Calculated mean nearest-neighbour distance, Debye temperature and density of crystals that contain lead

Here we look at 9 crystals that contain lead. Their mean nearest-neighbour distance, Debye temperature and density were calculated in the unnamed plane-wave code with LDA, and the table below shows the results.

| crystal | mean nearest-neighbour distance (Å) | elastic Debye temperature (K) | density (g/cm³) |
|---|---|---|---|
| TiRuPb2O6 (P4/mmm) | 2.0903 | 455 | 9.36 |
| Mn3Ge2Pb (P6/mmm) | 2.4723 | 410 | 9.39 |
| HfSnPb2O6 (C2/m) | 2.1524 | 388 | 10.14 |
| HfTi2Pb3O9 (Cm) | 2.0050 | 315 | 9.15 |
| Sn2Pb2Se3S (I4/mmm) | 2.9352 | 237 | 7.34 |
| PbS (rock salt) | 2.9222 | 236 | 7.96 |
| MoPb2 (P6_222) | 2.9288 | 229 | 13.44 |
| PbTe (rock salt) | 3.1902 | 192 | 8.56 |
| CsPbBr2Cl (P4/mmm) | 3.0603 | 143 | 4.81 |

- As a rule, though not without exceptions, the crystals whose mean nearest-neighbour distance is larger are those whose Debye temperature is lower.
- Contrary to this tendency, Mn3Ge2Pb has a larger mean nearest-neighbour distance than HfTi2Pb3O9 (2.4723 Å against 2.0050 Å), while its Debye temperature is higher (410 K against 315 K).
- Averaged over the 3 crystals that contain oxygen, the Debye temperature comes to 386 K, compared with 241 K for the rest of the table.
- The Debye temperature is highest for TiRuPb2O6, at 455 K, and lowest for CsPbBr2Cl, at 143 K.